This table holds 11 films that contain oxygen. Each row gives the electron affinity, minimum direct gap and surface energy, calculated with PBEsol+D3(BJ) in SIESTA 5.4.2.

| crystal | crystal structure | film | electron affinity (eV) | minimum direct gap (eV) | surface energy (J/m²) |
|---|---|---|---|---|---|
| ZnCdO2(100) | Pmn2_1 | 10.2 Å | 4.836 | 0.875 | 1.4 |
| Mg4ZnO5(001) | Immm | 14.8 Å | 2.440 | 1.858 | 3.1 |
| ZnO(001) | rock salt | 12.8 Å | 3.763 | 2.607 | 1.5 |
| In2O3(0001) | R-3c | 9.6 Å | 5.609 | 1.474 | 1.6 |
| MgO(110) | rock salt | 10.5 Å | 2.275 | 2.087 | 3.1 |
| LuOF(0001) | R-3m | 18.6 Å | 1.817 | 4.808 | 1.6 |
| LaOF(0001) | R-3m | 6.7 Å | 0.906 | 4.732 | 1.3 |
| Si3GeO8(010) | Cmmm | 9.1 Å | 5.638 | 1.946 | 1.9 |
| KClO3(010) | P2_1/m | 11.2 Å | 2.126 | 4.628 | 0.4 |
| MgZnO2(110) | P4/mmm | 8.5 Å | 2.870 | 2.894 | 1.5 |
| CaSO4(110) | F-43m | 6.0 Å | 2.065 | 5.404 | 0.2 |

As a rule, a larger electron affinity comes with a smaller minimum direct gap. The rule is a tendency, not a law. Mg4ZnO5(001) has an electron affinity of 2.440 eV and a minimum direct gap of 1.858 eV. ZnO(001) has a larger electron affinity, 3.763 eV. Its minimum direct gap, 2.607 eV, is nonetheless larger. This pair goes against the trend. Si3GeO8(010) and ZnCdO2(100) give one more counterexample. Here Si3GeO8(010) has the larger electron affinity: 5.638 eV versus 4.836 eV. But the minimum direct gap of Si3GeO8(010) is 1.946 eV, and that value is larger than the 0.875 eV of ZnCdO2(100). The 4 crystals that contain zinc have a mean minimum direct gap of 2.058 eV. The others have a mean of 3.583 eV.